This page gives calculated densities for 10 crystals of space group R-3m. The calculations were done in UPET at the PET-OMat-S level. The mean atomic mass in the table comes straight from the formula, not from the calculations.

| crystal | mean atomic mass (u) | density (g/cm³) |
|---|---|---|
| CoCuPt2 | 128.16 | 15.47 |
| Ag | 107.87 | 10.05 |
| Hf3NbN4 | 85.55 | 12.36 |
| LuAgO2 | 78.71 | 8.31 |
| Fe4Ni2Pt | 76.55 | 10.31 |
| Ta2Nb3C5 | 70.07 | 10.25 |
| AlAg | 67.43 | 6.63 |
| CdNiO2 | 50.78 | 7.41 |
| Fe5NiO8 | 33.28 | 5.00 |
| ScTiN2 | 30.21 | 4.81 |

CoCuPt2 comes out with the highest density, at 15.47 g/cm³, while ScTiN2 has the lowest density, at 4.81 g/cm³. There is a rough trend that the density is higher where the mean atomic mass is higher.

Ag and Fe4Ni2Pt do not follow this. The mean atomic mass of Ag is higher (107.87 u versus 76.55 u), but its density of 10.05 g/cm³ is lower than the 10.31 g/cm³ of Fe4Ni2Pt. Density is the mean atomic mass divided by the volume per atom. With the mass in u and the volume in Å³, multiplying by 1.6605 gives g/cm³. Looking at the 3 crystals that contain oxygen, their density averages 6.91 g/cm³. The other crystals average 9.98 g/cm³.